## The outward shift of the neighbours, defect formation energy and maximum shift of a host atom of sulfur vacancies

Here we summarize PBE+D3(BJ) calculations in VASP 6.6.1 of the outward shift of the neighbours, defect formation energy and maximum shift of a host atom for 8 sulfur vacancies.

| crystal | crystal structure | defect | mean outward shift of neighbours (Å) | defect formation energy (eV) | max. shift of a host atom (Å) |
|---|---|---|---|---|---|
| HfSnSe2S2 | P3m1 | S vacancy (next to 3 Hf), cell of 23 atoms | 0.068 | 4.3 | 0.07 |
| NbWTeS3 | P3m1 | S vacancy (site 3 of 3), cell of 23 atoms | −0.036 | 3.8 | 0.04 |
| Mo2SeS3 | Pmn2_1 | S vacancy (site 1 of 3), cell of 23 atoms | −0.024 | 3.4 | 0.05 |
| LiScS2 | P3m1 | S vacancy (site 1 of 6), cell of 35 atoms | 0.579 | 3.3 | 0.87 |
| Ta2WMoS8 | Pmm2 | S vacancy (next to 2 Mo and 1 Ta), cell of 23 atoms | −0.013 | 3.3 | 0.05 |
| WMoTe2S2 | Pmn2_1 | S vacancy (site 2 of 2), cell of 23 atoms | 0.077 | 3.2 | 0.12 |
| NbMo2Se3S3 | P3m1 | S vacancy (site 1 of 3), cell of 35 atoms | 0.038 | 3.1 | 0.04 |
| Nb2SeS3 | P-6m2 | S vacancy (site 2 of 3), cell of 35 atoms | 0.195 | 2.7 | 0.55 |

Crystals with a larger outward shift of the neighbours mostly have a larger maximum shift of a host atom as well, though the trend is not strict. One exception is the S vacancy in NbMo2Se3S3, with an outward shift of the neighbours of 0.038 Å and a maximum shift of a host atom of 0.04 Å, compared with the S vacancy in Mo2SeS3, with an outward shift of the neighbours of −0.024 Å and a maximum shift of a host atom of 0.05 Å. Its outward shift of the neighbours is larger, but its maximum shift of a host atom is smaller. The 4 crystals that contain molybdenum have a mean maximum shift of a host atom of 0.07 Å, and the others one of 0.38 Å.